The table lists the elastic constant C33, shear modulus and lattice parameter a of 11 crystals of space group P-4m2 that contain sulfur. All values were calculated with Stillinger-Weber in LAMMPS.

```
crystal    C33 (GPa)  shear modulus (GPa)  a (Å)
Zn6SeS5          111                25.17  3.861
CdZnS2           107                33.39  4.000
Cd6SeS5          104                39.58  4.149
Hg6SeS5           88                23.14  4.166
Cd4TeS3           93                32.78  4.207
Hg4TeS3           81                19.23  4.213
Cd4TeSeS2         89                30.52  4.250
Hg4TeSeS2         76                18.25  4.262
Hg2TeS            71                16.48  4.324
Hg6Te5S           61                15.36  4.487
Cd6Te5S           69                21.95  4.490
```

Of all entries, Zn6SeS5 has the highest elastic constant C33 (111 GPa). Hg6Te5S has the lowest (61 GPa). In general, a higher elastic constant C33 goes with a smaller lattice parameter a, with some exceptions. The tendency does not hold for Cd4TeS3 and Hg6SeS5. Although the elastic constant C33 of Cd4TeS3 is higher (93 GPa against 88 GPa), its lattice parameter a is larger (4.207 Å against 4.166 Å). Crystals that contain tellurium (7 of them) have a mean elastic constant C33 of 77 GPa, compared with 102 GPa for the others. Replacing one element by the next in its group lowers the elastic constant C33 each time: Zn6SeS5 111 GPa, Cd6SeS5 104 GPa, Hg6SeS5 88 GPa.